### Crystals of three elements: density, mean nearest-neighbour distance and minimum direct gap

This table summarizes calculated values of density, mean nearest-neighbour distance and minimum direct gap for 17 crystals of three elements. Each value comes from PBE, as implemented in CP2K.

```
crystal               density (g/cm³)  mean nearest-neighbour distance (Å)  minimum direct gap (eV)
HfGeN2 (C2/m)                   9.020                                2.172                      1.4
LuNiP (half-Heusler)            8.675                                2.543                      1.1
GeSn3O8 (C2/m)                  6.368                                2.004                      0.2
Hf3SnS8 (I-42m)                 6.038                                2.507                      1.3
SnPTe3 (P2_1/c)                 5.391                                2.587                      0.5
NaSbN2 (R-3m)                   5.371                                2.298                      1.2
ZrSiO4 (P4/nbm)                 5.066                                1.770                      3.4
CsAuBr3 (C2/m)                  5.066                                2.799                      0.7
GaAl3N4 (R-3m)                  4.897                                2.051                      3.6
Al3GaSe6 (R3)                   4.815                                2.556                      0.4
KTaF6 (P4_2/mcm)                3.895                                2.004                      6.5
Sc2AlN3 (R3)                    3.496                                2.003                      2.3
ZnSiO3 (Ibam)                   3.255                                1.702                      3.5
Ca3ZnF8 (Cmmm)                  3.017                                2.169                      5.6
KNbF6 (P4_2/mcm)                2.854                                2.014                      5.3
Mg3CdS4 (P-6m2)                 2.818                                2.529                      1.8
Na3YCl6 (R-3)                   2.225                                2.698                      5.3
```

A larger minimum direct gap generally goes along with a lower density in this set. Not every pair follows this pattern. Although HfGeN2 has a larger minimum direct gap than Al3GaSe6, 1.4 eV versus 0.4 eV, its density of 9.020 g/cm³ is higher than that of Al3GaSe6, which is 4.815 g/cm³.

The mean density is 3.255 g/cm³ among the 3 crystals that contain fluorine and 5.179 g/cm³ among the remaining ones. The density ranges from 2.225 g/cm³ for Na3YCl6 to 9.020 g/cm³ for HfGeN2.

As a rule, PBE slightly overestimates volumes, which makes the resulting densities slightly too low.